**Computed data for crystals of space group P4/mmm: volume per atom, shear modulus and elastic constant C11**

For 19 crystals of space group P4/mmm, the table gives the volume per atom, shear modulus and elastic constant C11 as calculated with SevenNet-0 in SevenNet.

```json
[
  {"crystal": "Ca6GeSnO2", "volume per atom (Å³)": 22.0, "shear modulus (GPa)": 31.0, "C11 (GPa)": 101},
  {"crystal": "CaYAsS", "volume per atom (Å³)": 24.1, "shear modulus (GPa)": 33.0, "C11 (GPa)": 105},
  {"crystal": "Mn2FePt", "volume per atom (Å³)": 13.0, "shear modulus (GPa)": 52.4, "C11 (GPa)": 106},
  {"crystal": "Ca2MgSbN", "volume per atom (Å³)": 21.0, "shear modulus (GPa)": 35.2, "C11 (GPa)": 107},
  {"crystal": "TiAl", "volume per atom (Å³)": 16.2, "shear modulus (GPa)": 24.6, "C11 (GPa)": 134},
  {"crystal": "KLaCd2O4", "volume per atom (Å³)": 16.8, "shear modulus (GPa)": 27.0, "C11 (GPa)": 149},
  {"crystal": "Cs2YTa2O8", "volume per atom (Å³)": 17.9, "shear modulus (GPa)": 19.9, "C11 (GPa)": 177},
  {"crystal": "YHF2", "volume per atom (Å³)": 21.0, "shear modulus (GPa)": 28.3, "C11 (GPa)": 191},
  {"crystal": "Co6PdPt", "volume per atom (Å³)": 12.1, "shear modulus (GPa)": 48.4, "C11 (GPa)": 200},
  {"crystal": "Sr2TiCrO6", "volume per atom (Å³)": 12.0, "shear modulus (GPa)": 65.3, "C11 (GPa)": 215},
  {"crystal": "Sr2HfPbO6", "volume per atom (Å³)": 14.9, "shear modulus (GPa)": 71.6, "C11 (GPa)": 226},
  {"crystal": "Ca2VNiO6", "volume per atom (Å³)": 11.1, "shear modulus (GPa)": 66.2, "C11 (GPa)": 250},
  {"crystal": "Al2RhRu", "volume per atom (Å³)": 13.6, "shear modulus (GPa)": 57.5, "C11 (GPa)": 254},
  {"crystal": "Al2RhIr", "volume per atom (Å³)": 13.7, "shear modulus (GPa)": 40.7, "C11 (GPa)": 254},
  {"crystal": "Sr3HfSn2O9", "volume per atom (Å³)": 14.0, "shear modulus (GPa)": 84.5, "C11 (GPa)": 285},
  {"crystal": "LaYGa2O6", "volume per atom (Å³)": 11.6, "shear modulus (GPa)": 78.3, "C11 (GPa)": 287},
  {"crystal": "SrCaTi2O6", "volume per atom (Å³)": 12.0, "shear modulus (GPa)": 97.0, "C11 (GPa)": 310},
  {"crystal": "ZnAlFe2Co4", "volume per atom (Å³)": 11.7, "shear modulus (GPa)": 68.6, "C11 (GPa)": 316},
  {"crystal": "LaYNi2O6", "volume per atom (Å³)": 11.1, "shear modulus (GPa)": 77.9, "C11 (GPa)": 317}
]
```

For Co6PdPt and SrCaTi2O6, the volume per atom is almost the same (12.1 Å³, 12.0 Å³), while the elastic constant C11 differs clearly (200 GPa, 310 GPa). As a tendency, a lower elastic constant C11 is found together with a larger volume per atom. Against this tendency, YHF2 has a larger volume per atom than Mn2FePt (21.0 Å³ and 13.0 Å³) and still a higher elastic constant C11 (191 GPa and 106 GPa). The same holds for Sr3HfSn2O9 and Sr2TiCrO6: although the volume per atom of Sr3HfSn2O9 (14.0 Å³) is larger than that of Sr2TiCrO6 (12.0 Å³), the elastic constant C11 of Sr3HfSn2O9 (285 GPa) is higher than that of Sr2TiCrO6 (215 GPa). The mean volume per atom is 18.0 Å³ for the 5 crystals that contain calcium and 14.3 Å³ for the others.